### Crystals of space group Pmma: calculated density and formation energy

Each of the 7 crystals of space group Pmma in the table was calculated with PBE in VASP 6.6.1, and the columns give the resulting density and formation energy.

```
crystal  density (g/cm³)  formation energy (eV/atom)
TiSiO4             1.863                     -2.9079
HfSiO4             3.242                     -3.0374
TiPt              12.883                     -0.9268
ZrTaCu2           10.127                      0.0513
InCu2Sb            7.761                      0.0080
ZrSiO4             2.164                     -2.9878
TiWO5              6.115                     -2.3811
```

In this table, formation energy and density tend to rise together. Against this tendency, TiSiO4 combines a higher formation energy than HfSiO4 (-2.9079 eV/atom against -3.0374 eV/atom) with a density that is lower (1.863 g/cm³ against 3.242 g/cm³). The 4 crystals that contain oxygen have a mean formation energy of -2.8285 eV/atom, the others a mean of -0.2892 eV/atom.